### The band gaps of crystals of space group I4/mmm that contain oxygen

This record gives calculated band gaps for 9 crystals of space group I4/mmm that contain oxygen. The calculations were run in FLEUR with PBEsol. The crystal structures were relaxed beforehand, with PBE. The mean atomic mass is not a calculated result. It follows directly from the formula.

```
crystal   band gap (eV)  mean atomic mass (u)
CaSc2CO2           0.58                 29.00
Sr2VO4             0.00                 41.45
BaO2               2.18                 56.44
Ba4SrO5            2.12                 71.69
LiAuO              0.94                 73.30
Ba2HfO4            3.36                 73.88
La2TeO2            1.96                 87.48
Bi2SO2             0.73                 96.40
Sr4Bi2O            0.88                112.06
```

In this table, knowing the mean atomic mass of a crystal tells you little about its band gap. The two are not clearly linked. Look at the 3 crystals that contain barium. On average their band gap is 2.55 eV. For all the others it is 0.85 eV.